To get a feel for how such data can be read, we start from a table of 10 crystals that contain tantalum. Their densities of states near the Fermi level were calculated with HSE06 in VASP 6.6.1. Keep in mind where the structures come from. They were relaxed earlier with r2SCAN. Do not count the mean atomic mass among the results. You can work it out from the formula.

| crystal | mean atomic mass (u) | DOS within 0.2 eV of the Fermi level (states/eV per atom) |
|---|---|---|
| TaW (Fd-3m) | 182.39 | 0.608 |
| TaNbW2 (Pmmm) | 160.38 | 0.614 |
| ZrTa3Si3Ge (Pm) | 98.87 | 0.379 |
| Ta2Al3Ni (R-3m) | 83.59 | 0.308 |
| TaNbN2 (P-3m1) | 75.47 | 0.186 |
| Ta2Nb2CN3 (Cm) | 75.22 | 0.254 |
| Zr2TiTaN2 (Amm2) | 73.21 | 0.295 |
| Ta2WB6 (R-3m) | 67.84 | 0.293 |
| Ti2TaSiC4 (P3m1) | 44.10 | 0.245 |
| TaSi4C5 (P3m1) | 35.33 | 0.176 |

For TaNbW2 the density of states near the Fermi level is 0.614 states/eV per atom. No crystal in the table goes above that. For TaSi4C5 it is 0.176 states/eV per atom, and none goes below. A rough rule holds in this set. A higher mean atomic mass tends to come with a higher density of states near the Fermi level. Treat it as a tendency only. Here is a case that breaks the rule. TaNbN2 has a mean atomic mass of 75.47 u, Ta2WB6 one of 67.84 u. So the mean atomic mass is higher for TaNbN2. Its density of states near the Fermi level is 0.186 states/eV per atom, though, and that is lower than 0.293 states/eV per atom for Ta2WB6. The mean density of states near the Fermi level is 0.505 states/eV per atom for the 3 crystals that contain tungsten. It is 0.263 states/eV per atom for the others in the table.